## Crystals that contain oxygen: calculated band gaps

The band gaps of 12 crystals that contain oxygen have been calculated with r2SCAN, using VASP. The results are collected in the following table. Prior to these calculations, all structures were relaxed with PBEsol. Unlike the other columns, the mean atomic mass follows directly from the formula.

| crystal | structure | mean atomic mass (u) | band gap (eV) |
|---|---|---|---|
| NaCoO2 | Pmmn | 28.5 | 0.000 |
| Fe3O4 | Fd-3m | 33.1 | 0.000 |
| SrCaW2O6 | P4/mmm | 59.1 | 0.000 |
| LiAgIr2O6 | R3 | 59.5 | 0.000 |
| Hf2TiP2O | I4/mmm | 80.5 | 0.000 |
| Ti2MnPbO6 | R3 | 45.4 | 1.871 |
| SnO2 | Fd-3m | 50.2 | 2.539 |
| LaCuO2 | R-3m | 58.6 | 2.740 |
| NaHf2BiO6 | I-42m | 68.5 | 2.819 |
| Hf3TiO8 | Cmmm | 59.3 | 2.971 |
| NaLiO | half-Heusler | 15.3 | 3.792 |
| NaTaGeO5 | C2/c | 44.6 | 3.997 |

The mean atomic mass does not follow the band gap in any clear way here.